Table of mean nearest-neighbour distance, elastic constant C33 and shear modulus: crystals of space group P4/nmm

The table lists mean nearest-neighbour distance, elastic constant C33 and shear modulus for 11 crystals of space group P4/nmm, calculated with PBEsol in the unnamed code.

| crystal | mean nearest-neighbour distance (Å) | C33 (GPa) | shear modulus (GPa) |
|---|---|---|---|
| ZrNbN2 | 2.1910 | 637.47 | 148.3 |
| TaAlN | 2.2976 | 130.00 | 65.2 |
| Lu2BiN | 2.4222 | 139.39 | 25.0 |
| ThCu2Ge2 | 2.5567 | 165.44 | 54.1 |
| NaZnP | 2.6382 | 78.43 | 28.5 |
| YMnAl | 2.6674 | 110.85 | 32.3 |
| ThAl2Au2 | 2.6810 | 170.07 | 51.1 |
| LaGaRu | 2.6859 | 84.81 | 22.1 |
| ThAs2 | 2.9304 | 132.22 | 45.5 |
| ThSb2 | 3.1538 | 108.35 | 32.2 |
| ThBi2 | 3.2403 | 101.65 | 29.7 |

The elastic constant C33 is highest for ZrNbN2, at 637.47 GPa, and lowest for NaZnP, at 78.43 GPa. Crystals with a higher shear modulus mostly have a higher elastic constant C33 as well. YMnAl and Lu2BiN break the pattern. The shear modulus of YMnAl is higher (32.3 GPa against 25.0 GPa), but its elastic constant C33 is lower (110.85 GPa against 139.39 GPa). The 3 entries that contain nitrogen average 302.29 GPa in elastic constant C33, against 118.98 GPa for all other entries.